The table below lists the substitution energy and maximum gap near the Fermi level of 9 point defects in crystals that contain silicon. All values were calculated with PBEsol in VASP 6.6.1.

```
crystal    crystal structure                      defect  substitution energy (eV)  max. gap near the Fermi level (eV)
Si7Ge                     Cm   P-doped, cell of 32 atoms                     0.133                               0.445
SiGe                    Pmma   P-doped, cell of 32 atoms                     0.395                               0.281
Si5GeN8                  I-4  Ce-doped, cell of 28 atoms                     0.676                               1.149
Hf2Si3C5                P3m1   B-doped, cell of 30 atoms                     1.480                               0.827
Si3N4                  I-43d  Ce-doped, cell of 56 atoms                     1.898                               1.531
SiC                   P6_3mc  As-doped, cell of 48 atoms                     3.880                               0.499
MgSiN2                Pna2_1   C-doped, cell of 32 atoms                     4.429                               3.052
LuScSi2O7                 C2   N-doped, cell of 33 atoms                     5.163                               3.427
ZrSiO4              I4_1/amd  Se-doped, cell of 48 atoms                     6.726                               3.167
```

Of all crystals in the table, Se-doped ZrSiO4 has the highest substitution energy, at 6.726 eV, and P-doped Si7Ge the lowest, at 0.133 eV. In most pairs of crystals, the one with the higher substitution energy also has the larger maximum gap near the Fermi level. The substitution energy of As-doped SiC is higher than that of Ce-doped Si5GeN8, 3.880 eV compared with 0.676 eV, and still its maximum gap near the Fermi level is smaller: 0.499 eV for As-doped SiC, 1.149 eV for Ce-doped Si5GeN8. For the 3 crystals that contain germanium, the substitution energy averages 0.401 eV. The others average 3.929 eV.

The energies listed are for neutral defects, where atoms are exchanged with the pure elements.